## Calculated formation energy and maximum zone-centre phonon frequency without LO shift of crystals of space group P-3m1

The formation energy and maximum zone-centre phonon frequency without LO shift shown here for 9 crystals of space group P-3m1 are calculated values. SIESTA 5.4.2 was used, with LDA as the method.

```json
[
  {"crystal": "TaNbC", "formation energy (eV/atom)": -0.60, "max. phonon at Γ, no LO shift (cm⁻¹)": 661.0},
  {"crystal": "Li2Ag4S3", "formation energy (eV/atom)": -0.37, "max. phonon at Γ, no LO shift (cm⁻¹)": 363.4},
  {"crystal": "BaNa2S2", "formation energy (eV/atom)": -1.74, "max. phonon at Γ, no LO shift (cm⁻¹)": 229.1},
  {"crystal": "Sc2Pb2Se5", "formation energy (eV/atom)": -1.18, "max. phonon at Γ, no LO shift (cm⁻¹)": 262.7},
  {"crystal": "Ga2Ge2Se5", "formation energy (eV/atom)": -0.38, "max. phonon at Γ, no LO shift (cm⁻¹)": 233.2},
  {"crystal": "Sc2SeS2", "formation energy (eV/atom)": -1.64, "max. phonon at Γ, no LO shift (cm⁻¹)": 380.6},
  {"crystal": "In2Pb2Se5", "formation energy (eV/atom)": -0.53, "max. phonon at Γ, no LO shift (cm⁻¹)": 189.0},
  {"crystal": "GaAu2BiO4", "formation energy (eV/atom)": -1.03, "max. phonon at Γ, no LO shift (cm⁻¹)": 672.0},
  {"crystal": "Al2SeS2", "formation energy (eV/atom)": -0.95, "max. phonon at Γ, no LO shift (cm⁻¹)": 519.6}
]
```

The formation energy cannot be told from the maximum zone-centre phonon frequency without LO shift here, since no clear relation between the two is found. BaNa2S2 and Ga2Ge2Se5 have nearly the same maximum zone-centre phonon frequency without LO shift (229.1 cm⁻¹ and 233.2 cm⁻¹) but clearly different formation energy values (-1.74 eV/atom and -0.38 eV/atom).